This memo covers 20 crystals that contain indium. Their band gaps come from revPBE calculations run in GPAW and are given in the table that follows. Keep in mind that the geometries come from an earlier relaxation with LDA. The mean atomic mass is listed for reference only. It is taken from the formula and was not calculated. Band gaps from revPBE usually come out below the measured ones.

```
crystal            band gap (eV)  mean atomic mass (u)
YInAu4 (F-43m)             0.000                165.27
In2AgAu (Cmmm)             0.000                133.62
In2TeS (Ama2)              0.000                 97.32
In2PTe (Ama2)              0.000                 97.05
Y6InPbC2 (P4/mmm)          0.000                 87.95
In3AsP2 (Imm2)             0.529                 80.22
YInCu4 (F-43m)             0.000                 76.32
Al2InAs3 (I-4m2)           1.321                 65.59
GaIn3N4 (P6_3mc)           0.285                 58.78
Y3Ga2In3N8 (Cm)            1.111                 53.92
Ga7InP8 (P3m1)             1.090                 53.17
GaInN2 (Pmc2_1)            0.702                 53.14
GaInN2 (Cm)                0.702                 53.14
GaInN2 (Pmn2_1)            0.622                 53.14
GaInN2 (P3m1)              0.494                 53.14
Y3AlGaIn3N8 (Cm)           1.240                 51.25
Y3Al2In3N8 (Cm)            1.555                 48.57
ScInN2 (Pmmn)              1.857                 46.95
AlInO3 (R32)               2.834                 37.96
Sc2AlInN4 (Pmm2)           1.286                 35.97
```

In most rows, a larger band gap is paired with a lower mean atomic mass. Treat this as a tendency, not a rule. When Al2InAs3 and GaInN2 (Pmc2_1) are compared, the tendency is reversed: Al2InAs3 has the larger band gap, 1.321 eV against 0.702 eV, yet its mean atomic mass is higher, 65.59 u against 53.14 u. A second exception is Y3Ga2In3N8, which has a larger band gap than GaInN2 (Pmn2_1) (1.111 eV against 0.622 eV), yet its mean atomic mass is higher than that of GaInN2 (Pmn2_1) (53.92 u against 53.14 u). Splitting the table by whether the crystals contain aluminium gives a mean band gap of 1.647 eV for those 5 crystals and 0.493 eV for the rest.